This table lists 10 point defects in crystals that contain aluminium with their distance to the site's neighbours and change in volume per atom. All values were calculated with SevenNet-l3i5 in SevenNet 0.13.0.

| crystal | crystal structure | defect | mean distance to neighbours (Å) | change in volume (%) |
|---|---|---|---|---|
| AlAgSb4O12 | P2/m | 25% Sn | 2.092 | -1.510 |
| ZrTiAl2Sb2 | F222 | 8.33% As | 3.147 | -1.024 |
| Al2NiRu | P4/mmm | 12.5% Pd | 2.757 | -0.139 |
| AlGa2In3P6 | C2 | Sn-doped, cell of 36 atoms | 2.551 | 0.013 |
| AlInP2 | R3m | Pb-doped, cell of 28 atoms | 2.635 | 0.800 |
| Nb3Al5 | Pmmm | Hg-doped, cell of 32 atoms | 2.949 | 0.980 |
| Al6CoNi | P-6m2 | Pt-doped, cell of 32 atoms | 2.673 | 1.189 |
| AlGaSbAs | Pm | 12.5% Sn | 2.783 | 1.486 |
| Al4Ga2As5P | P3m1 | Te-doped, cell of 36 atoms | 2.691 | 1.564 |
| Al8SbAs7 | C2 | 14.3% Sn | 2.686 | 4.208 |

At the top end of the distance to the site's neighbours range stands ZrTiAl2Sb2 with 8.33% As with 3.147 Å. The bottom end is AlAgSb4O12 with 25% Sn with 2.092 Å. Sorting the entries by distance to the site's neighbours does not put them in any recognisable order of change in volume per atom. A close match in distance to the site's neighbours does not mean a close match in change in volume per atom. Pt-doped Al6CoNi has 2.673 Å and Al8SbAs7 with 14.3% Sn 2.686 Å, yet the change in volume per atom is 1.189 % for the one and 4.208 % for the other.